For 8 crystals of space group P-43m, the linear thermal expansion coefficient at 300 K, mean nearest-neighbour distance and estimated Vickers hardness were calculated with PBEsol using Quantum ESPRESSO, and the results are gathered in the following table.

```
crystal  linear thermal expansion at 300 K (×10⁻⁶/K)  mean nearest-neighbour distance (Å)  estimated Vickers hardness (GPa)
AlIn3P4                                         4.07                               2.4428                              5.28
Ga4As3P                                         5.84                               2.4041                              6.84
InB3As4                                         5.49                               2.1971                              9.87
Al4As3N                                         4.04                               2.1608                              6.94
Al3BP4                                          3.45                               2.1603                              8.78
B4As3N                                          4.46                               1.8354                             22.38
Si3C5                                           2.50                               1.7324                             33.14
SiC7                                            1.76                               1.6246                             51.85
```

The estimated Vickers hardness and the mean nearest-neighbour distance tend to run in opposite directions here: a higher estimated Vickers hardness usually goes together with a smaller mean nearest-neighbour distance. InB3As4 runs against this tendency: its estimated Vickers hardness of 9.87 GPa is higher than that of Al4As3N (6.94 GPa), yet its mean nearest-neighbour distance, 2.1971 Å, is larger than the 2.1608 Å found for Al4As3N. Within this set, AlIn3P4 has the largest mean nearest-neighbour distance, at 2.4428 Å, whereas SiC7 has the smallest mean nearest-neighbour distance, at 1.6246 Å.